Crystals of the NiAs type that contain bismuth: calculated density of states near the Fermi level and Fermi velocity

The values in the table were obtained from LDA calculations in FLEUR and cover the density of states near the Fermi level and Fermi velocity of 7 crystals of the NiAs type that contain bismuth. Structural relaxation had been carried out earlier with PBE, and the relaxed structures were used as given. The mean atomic mass in the table was not a result of the calculations but followed from the formula of each crystal.

\begin{tabular}{lrrr}
\hline
crystal & mean atomic mass (u) & DOS within 0.2 eV of the Fermi level (states/eV per atom) & mean Fermi velocity (×10⁵ m/s) \\
\hline
PdBi & 157.70 & 0.490 & 8.22 \\
InBi & 161.90 & 0.650 & 7.65 \\
MnBi & 131.96 & 0.574 & 4.68 \\
NiBi & 133.84 & 0.668 & 5.89 \\
CuBi & 136.26 & 0.416 & 8.59 \\
PtBi & 202.03 & 0.484 & 8.66 \\
RhBi & 155.94 & 0.673 & 5.88 \\
\hline
\end{tabular}

In this set, the Fermi velocity was highest for PtBi, with 8.66 ×10⁵ m/s, and lowest for MnBi, with 4.68 ×10⁵ m/s. Across the table, the density of states near the Fermi level was generally lower for crystals whose Fermi velocity was higher. Against this tendency, NiBi had a higher Fermi velocity than MnBi (5.89 ×10⁵ m/s against 4.68 ×10⁵ m/s) but a density of states near the Fermi level that was higher (0.668 states/eV per atom against 0.574 states/eV per atom). For NiBi 5.89 ×10⁵ m/s, PdBi 8.22 ×10⁵ m/s, PtBi 8.66 ×10⁵ m/s, which differed only in one element taken from further down the same group, the Fermi velocity rose at each step.